# Ionisation energy, electron affinity and band gap of films that contain zinc

The table lists the ionisation energy, electron affinity and band gap of 7 films that contain zinc. All values were calculated with PBE+U in VASP. Before these calculations, all structures had been relaxed with PBEsol.

```
crystal         crystal structure    film  ionisation energy (eV)  electron affinity (eV)  band gap (eV)
Mg2ZnO3(11-20)              P-3m1   9.0 Å                    4.86                    3.21            1.7
ZnSe(10-10)              wurtzite   3.4 Å                    5.89                    3.31            2.6
Zn2SeS(100)                Pmn2_1   5.8 Å                    6.15                    3.39            2.8
Mg2Zn3Te5(010)                R3m   6.6 Å                    5.55                    3.42            2.1
ZnO(10-10)               wurtzite  11.2 Å                    6.18                    4.73            1.4
ZnCdO2(100)                Pmn2_1  10.2 Å                    5.98                    4.98            1.0
ZnSnO3(001)                  C2/m  17.6 Å                    7.80                    6.23            1.6
```

Ionisation energy and electron affinity mostly rise together. A higher ionisation energy usually comes with a larger electron affinity. ZnSe(10-10) and Mg2Zn3Te5(010) go against this trend. The ionisation energy of ZnSe(10-10) is higher (5.89 eV against 5.55 eV). Yet its electron affinity is smaller: 3.31 eV against 3.42 eV.